This table holds calculated values of defect formation energy and maximum gap near the Fermi level for 10 point defects in crystals that contain strontium. The calculations used PBE and were run in the unnamed code.

| crystal | crystal structure | defect | defect formation energy (eV) | max. gap near the Fermi level (eV) |
|---|---|---|---|---|
| SrCeO3 | P3m1 | Sr vacancy, −1.5% biaxial strain in the (0001) plane, cell of 44 atoms | 8.5 | 1.712 |
| Sr2VGaO6 | Fm-3m | Ga-on-V antisite, cell of 40 atoms | 5.5 | 1.438 |
| Ba2Sr2RuMoO8 | Amm2 | O vacancy (site 2 of 5), cell of 27 atoms | 5.1 | 0.309 |
| SrMn2O4 | I4_1/a | O vacancy (site 2 of 2), cell of 27 atoms | 3.7 | 0.564 |
| Sr3As2O8 | R-3m | O vacancy (2-fold site), cell of 51 atoms | 2.6 | 3.169 |
| SrLiN | P4_2/mmc | N vacancy, cell of 23 atoms | 2.2 | 0.469 |
| SrMoO4 | I4_1/a | O interstitial, cell of 25 atoms | 1.4 | 3.075 |
| Sr6AlGaN6 | P-6 | H interstitial, cell of 29 atoms | 0.0 | 0.392 |
| BaSrHfTiO6 | F-43m | Sr-on-Ba antisite, cell of 40 atoms | -0.1 | 2.473 |
| Sr2ScVO6 | I4/m | Sc-on-Sr antisite, cell of 30 atoms | -0.5 | 1.537 |

The maximum gap near the Fermi level is largest for the O vacancy in Sr3As2O8 at 3.169 eV and smallest for the O vacancy in Ba2Sr2RuMoO8 at 0.309 eV. Knowing the maximum gap near the Fermi level of a crystal here says little about its defect formation energy.